# Crystals with the rock-salt structure compared by density of states near the Fermi level and product of resistivity and mean free path

We calculate the density of states near the Fermi level and product of resistivity and mean free path of 9 crystals with the rock-salt structure with LDA, using FLEUR, and collect the results in the table below. All crystal structures are relaxed beforehand with PBEsol. Only the mean atomic mass derives from the formula itself, not from the calculations.

```
crystal  DOS within 0.2 eV of the Fermi level (states/eV per atom)  resistivity × mean free path (×10⁻¹⁶ Ω m²)  mean atomic mass (u)
SnAs                                                          0.32                                         9.2                 96.82
TiC                                                           0.15                                        24.3                 29.94
ZrN                                                           0.32                                         6.6                 52.62
ScSb                                                          0.19                                        37.7                 83.36
SnSb                                                          0.45                                         8.7                120.23
NbC                                                           0.36                                         7.1                 52.46
TaC                                                           0.31                                         7.0                 96.48
ScAs                                                          0.14                                        37.5                 59.94
HfC                                                           0.15                                        27.1                 95.25
```

In most cases, the crystal with the larger product of resistivity and mean free path has the lower density of states near the Fermi level. The tendency does not hold for SnSb and ZrN. With a product of resistivity and mean free path of 8.7 ×10⁻¹⁶ Ω m², SnSb exceeds ZrN (6.6 ×10⁻¹⁶ Ω m²) in this respect, but its density of states near the Fermi level of 0.45 states/eV per atom is higher than that of ZrN, which is 0.32 states/eV per atom. With 37.7 ×10⁻¹⁶ Ω m², ScSb tops the table in product of resistivity and mean free path, and ZrN comes last with 6.6 ×10⁻¹⁶ Ω m².